This page collects phonon-limited resistivity at 300 K and lattice parameter c for 8 crystals of the WC type. All values come from PBEsol calculations in the unnamed plane-wave code.

```
crystal,resistivity from phonons at 300 K (μΩ cm),c (Å)
AgPd,3.4,4.622
LiPt,4.3,4.216
MoC,7.7,2.806
MoP,10.2,3.171
InAg,11.0,4.535
MoN,18.0,2.826
VSe,18.5,3.224
PtRu,18.7,4.366
```

Of all crystals in the table, PtRu has the highest phonon-limited resistivity at 300 K (18.7 μΩ cm) and AgPd the lowest (3.4 μΩ cm). The lattice parameter c does not follow the phonon-limited resistivity at 300 K in any clear way here.